**Formation energy, net spin moment per atom and volume per atom for a set of crystals of space group C2/m**

Listed are 9 crystals of space group C2/m and their formation energy, net spin moment per atom and volume per atom. The calculations used PBE+U and were carried out in VASP. No calculation lies behind the mean atomic mass. It follows directly from the formula.

| crystal | mean atomic mass (u) | formation energy (eV/atom) | net moment per atom (μB) | volume per atom (Å³) |
|---|---|---|---|---|
| Li6Fe5NiO12 | 24 | -1.850 | 1.083 | 9.42 |
| NaLiNi2F7 | 25 | -2.436 | 0.182 | 12.30 |
| YMn6NiO12 | 33 | -2.124 | 1.250 | 10.50 |
| Ca2VInO6 | 34 | -2.695 | 0.000 | 12.26 |
| Ba2CoP2O8 | 40 | -2.957 | 0.000 | 16.61 |
| CoNiAg2F7 | 42 | -1.907 | 0.364 | 13.35 |
| CsNaNiO2 | 49 | -1.208 | 0.000 | 18.53 |
| FeAg2O2F | 54 | -1.138 | 0.000 | 12.88 |
| Ba3Ta2CoO9 | 65 | -3.204 | 0.200 | 14.02 |

- No clear trend links the volumes per atom to the formation energies in these data.
- The formation energy ranges from -3.204 eV/atom for Ba3Ta2CoO9 to -1.138 eV/atom for FeAg2O2F.
- Splitting the table helps here. The 3 crystals that contain cobalt have a mean formation energy of -2.689 eV/atom, the others one of -1.909 eV/atom.

These are calculated crystals, and the calculations do not show that all of them can be made. Some have never existed outside of paper.